Crystals that contain chromium: calculated maximum atomic spin moments

We calculated maximum atomic spin moments for 8 crystals that contain chromium. The method was BLYP, and the program was SIESTA. Before these calculations, the structures had been relaxed with PBEsol. Unlike the other columns, the mean atomic mass follows from the formula and was not calculated.

```
crystal	structure	mean atomic mass (u)	max. spin moment of an atom (μB)
CaY2CrO6	R-3	36.6	1.883
YCrO3	Pnma	37.8	2.616
CrSnO4	Cmmm	39.1	1.975
CrPbO4	Cmmm	53.9	1.921
CrWMoN3	R32	62.3	1.761
TiCrCuSe4	Ima2	68.5	2.972
TiCrCuTe4	Ima2	96.3	3.104
CrHg6	Fm-3m	179.4	3.806
```

As a tendency, a larger maximum atomic spin moment goes with a higher mean atomic mass. One exception involves YCrO3 and CrWMoN3. Of the two, YCrO3 has the larger maximum atomic spin moment, 2.616 μB to 1.761 μB. Its mean atomic mass, at 37.8 u, is lower than the 62.3 u of CrWMoN3. The mean maximum atomic spin moment is 2.099 μB among the 4 crystals that contain oxygen. It is 2.911 μB among the others. The largest maximum atomic spin moment belongs to CrHg6. The smallest belongs to CrWMoN3.